### Results for films with (11-20) faces: mean nearest-neighbour distance and surface energy

My calculations with MACE-MPA-0 in MACE gave the mean nearest-neighbour distance and surface energy of the 9 films with (11-20) faces shown in the table.

| crystal | crystal structure | film | mean nearest-neighbour distance (Å) | surface energy (J/m²) |
|---|---|---|---|---|
| WN(11-20) | WC type | 8.5 Å | 2.0986 | 2.22 |
| CoCuPt(11-20) | P3m1 | 4.0 Å | 2.4423 | 1.86 |
| TiO(11-20) | WC type | 7.0 Å | 2.0608 | 1.44 |
| AlAuO2(11-20) | R-3m | 7.2 Å | 1.9203 | 1.17 |
| LaLuO3(11-20) | P3m1 | 5.6 Å | 2.1753 | 1.12 |
| EuGdO2(11-20) | R3m | 7.7 Å | 2.2195 | 0.59 |
| GaAs(11-20) | wurtzite | 6.0 Å | 2.4501 | 0.51 |
| Ca4Sb2Se(11-20) | P-6m2 | 5.0 Å | 2.9060 | 0.46 |
| SnPb(11-20) | R-3m | 6.8 Å | 3.1814 | 0.24 |

Crystals with a larger mean nearest-neighbour distance mostly have a lower surface energy, though this is a tendency and not a strict rule. For WN(11-20) and AlAuO2(11-20), the relation is reversed. The mean nearest-neighbour distance of WN(11-20) is larger (2.0986 Å against 1.9203 Å), but its surface energy is higher (2.22 J/m² against 1.17 J/m²). The mean nearest-neighbour distance ranges from 1.9203 Å for AlAuO2(11-20) to 3.1814 Å for SnPb(11-20). The mean nearest-neighbour distance is almost equal for CoCuPt(11-20) (2.4423 Å) and GaAs(11-20) (2.4501 Å). Their surface energy, however, differs clearly: 1.86 J/m² for CoCuPt(11-20) and 0.51 J/m² for GaAs(11-20).